Calculations with PBE in VASP gave the surface energy, band gap and ionisation energy listed here for 14 films that contain bromine.

```
crystal          crystal structure    film  surface energy (J/m²)  band gap (eV)  ionisation energy (eV)
Na2BrF(110)                 P4/mmm   5.6 Å                   0.00          4.687                     6.9
LiAg3Br4(010)                 C2/m   8.2 Å                   0.01          2.029                     6.0
CuAgBr2(11-20)                P3m1   8.3 Å                   0.01          1.300                     5.3
CsAlBr4(001)                  Pnma  10.3 Å                   0.03          4.302                     7.0
ZnHgBiBr(11-20)               P3m1   4.7 Å                   0.04          1.309                     5.1
Cs3HBr2(11-20)               P-6m2   4.9 Å                   0.10          2.684                     3.9
CsLiBr2(100)                P4/nmm  10.5 Å                   0.14          4.242                     6.0
RbBr(110)                rock salt  14.9 Å                   0.19          3.694                     5.4
Li2AgBr3(010)                 C2/m  18.0 Å                   0.20          2.451                     5.8
CuTe2Br(010)                P2_1/c   7.2 Å                   0.23          0.195                     5.4
K5BrCl4(11-20)                R-3m   9.1 Å                   0.24          4.041                     5.6
CdBiS2Br(100)                 C2/m  13.2 Å                   0.30          0.811                     5.1
Mg2PBr(11-20)                  R3m   4.2 Å                   0.31          1.815                     5.3
BaYbPBr(11-20)                 R3m   8.9 Å                   0.57          1.204                     3.4
```

For ionisation energy, the extremes were CsAlBr4(001) at 7.0 eV and BaYbPBr(11-20) at 3.4 eV. Crystals with a higher ionisation energy mostly had a larger band gap as well. One exception was CuTe2Br(010): its ionisation energy was higher than that of Cs3HBr2(11-20) (5.4 eV against 3.9 eV), yet its band gap was smaller (0.195 eV against 2.684 eV). Another pair that did not follow the tendency was LiAg3Br4(010) and RbBr(110). LiAg3Br4(010) had the higher ionisation energy (6.0 eV versus 5.4 eV), but its band gap was smaller, at 2.029 eV against 3.694 eV. RbBr(110) and Mg2PBr(11-20) had nearly the same ionisation energy, 5.4 eV and 5.3 eV, but clearly different band gap: 3.694 eV against 1.815 eV.